Vanadium-doped crystals and their change in volume per atom and substitution energy

Listed below are 17 vanadium-doped crystals together with their change in volume per atom and substitution energy. These values were obtained from calculations with PBEsol performed in VASP.

```
crystal     crystal structure                                                            defect  change in volume (%)  substitution energy (eV)
TaCo3Ni3Mo               Amm2                                         V-doped, cell of 32 atoms                -1.143                      0.47
NbRu2Mo                P4/mmm                                         V-doped, cell of 32 atoms                -0.905                      0.02
Co3Mo                P6_3/mmc                                         V-doped, cell of 24 atoms                -0.921                     -0.45
WSi2                   I4/mmm  V-doped, +2% biaxial strain in the (001) plane, cell of 27 atoms                -0.159                     -0.23
TiSiC2                   P3m1                                         V-doped, cell of 48 atoms                -0.611                      0.69
ZnCd3Se4                P-43m                                         V-doped, cell of 32 atoms                 0.630                      1.46
Cr3Si                   Pm-3n                                         V-doped, cell of 32 atoms                 0.439                     -0.35
GaCuSe2                 I-42d                                         V-doped, cell of 32 atoms                -0.183                      0.66
Ti4C3N                  Pm-3m                                         V-doped, cell of 32 atoms                -0.743                      1.13
Na2TiCuS4               P-6m2                                         V-doped, cell of 32 atoms                -1.014                      0.97
NbC                 rock salt                                         V-doped, cell of 32 atoms                -1.082                      0.64
MoN                    P6_3mc                                         V-doped, cell of 32 atoms                -0.839                     -1.23
TiPtSn           half-Heusler                                         V-doped, cell of 24 atoms                -0.270                      1.84
ReTeS                   F-43m                                         V-doped, cell of 24 atoms                -0.617                     -1.24
ZrTi3O8                    Pm                                         V-doped, cell of 24 atoms                -0.950                      2.39
WMoSi4               I4_1/amd                                         V-doped, cell of 24 atoms                -0.701                      0.13
CdCu2SnSe4              I-42m                                         V-doped, cell of 32 atoms                -2.030                      0.00
```

The change in volume per atom ranged from -2.030 % for V-doped CdCu2SnSe4 to 0.630 % for V-doped ZnCd3Se4. For these crystals, the substitution energy was not a useful guide to the change in volume per atom, as the two showed no clear relation.

The defects were treated as neutral, and their energies referred to atoms exchanged with the pure elements.